### Films with (100) faces: ionisation energy and electron affinity

The table lists 10 films with (100) faces with their ionisation energy and electron affinity. I calculated all values with PBE in SIESTA. Before these calculations, all structures were relaxed with PBEsol.

| crystal | crystal structure | film | ionisation energy (eV) | electron affinity (eV) |
|---|---|---|---|---|
| PdF4(100) | I4_1md | 13.2 Å | 8.598 | 8.57 |
| WO3(100) | P4/ncc | 13.2 Å | 8.406 | 7.38 |
| SiGeO4(100) | Pmn2_1 | 4.2 Å | 7.147 | 6.85 |
| LaSbTe(100) | P4/nmm | 4.4 Å | 4.711 | 4.60 |
| AlFeF5(100) | Immm | 7.2 Å | 4.543 | 4.43 |
| TaNbO5(100) | Pmn2_1 | 9.6 Å | 6.006 | 3.98 |
| GaIn2P3(100) | I-4m2 | 8.1 Å | 5.111 | 3.90 |
| MgHg4Te5(100) | I-4m2 | 4.6 Å | 5.188 | 3.44 |
| Sc2InN3(100) | C2/m | 20.4 Å | 3.943 | 3.12 |
| Rb4PCl(100) | Pmn2_1 | 8.0 Å | 0.834 | 0.77 |

The electron affinity and the ionisation energy tend to rise together in this table. I note an exception in AlFeF5(100) and MgHg4Te5(100). The electron affinity is 4.43 eV for AlFeF5(100) and 3.44 eV for MgHg4Te5(100), and the ionisation energy is 4.543 eV and 5.188 eV, so the ionisation energy of AlFeF5(100) is lower.

The tendency also fails for LaSbTe(100) and TaNbO5(100). I get 4.60 eV and 3.98 eV for the electron affinity, so LaSbTe(100) has the larger electron affinity, but I get 4.711 eV and 6.006 eV for the ionisation energy, so its ionisation energy is lower. Of all entries, PdF4(100) shows the highest ionisation energy, 8.598 eV. At the other end is Rb4PCl(100), with 0.834 eV. The 3 crystals that contain oxygen have a mean ionisation energy of 7.186 eV. The others average 4.704 eV.